Calculated values of work function, mean nearest-neighbour distance and surface energy are given below for 10 films that contain copper. All were obtained with PW91 using SIESTA 5.4.2.

```
crystal        crystal structure   film  work function (eV)  mean nearest-neighbour distance (Å)  surface energy (J/m²)
CuAu3Sn4(100)               C2/m  5.5 Å                4.18                               2.7185                  0.898
GaCu3(0001)             P6_3/mmc  4.3 Å                4.52                               2.6089                  1.313
Al2CuAg(100)                Imm2  7.3 Å                4.08                               2.6052                  1.019
TiCu(100)                 P4/nmm  7.8 Å                3.02                               2.5720                  2.252
Ni2CuIr(110)                Pmmm  8.4 Å                5.01                               2.5386                  2.252
NiCu2(001)                I4/mmm  5.3 Å                4.48                               2.4855                  1.869
LaCuSbO(100)              P4/nmm  8.2 Å                2.81                               2.4308                  0.727
CoCu(11-20)              WC type  3.7 Å                4.18                               2.3498                  2.323
CuRhO2(10-10)               R-3m  4.5 Å                5.74                               1.8707                  1.117
CuO(101)                P4_2/mmc  5.1 Å                5.75                               1.8699                  0.707
```

The mean nearest-neighbour distance and the surface energy do not appear to be related in any clear way here. Of all entries, the surface energy is highest for CoCu(11-20) (2.323 J/m²) and lowest for CuO(101) (0.707 J/m²). The mean nearest-neighbour distance of Al2CuAg(100) (2.6052 Å) is nearly the same as that of TiCu(100) (2.5720 Å), but the surface energy differs clearly: 1.019 J/m² against 2.252 J/m².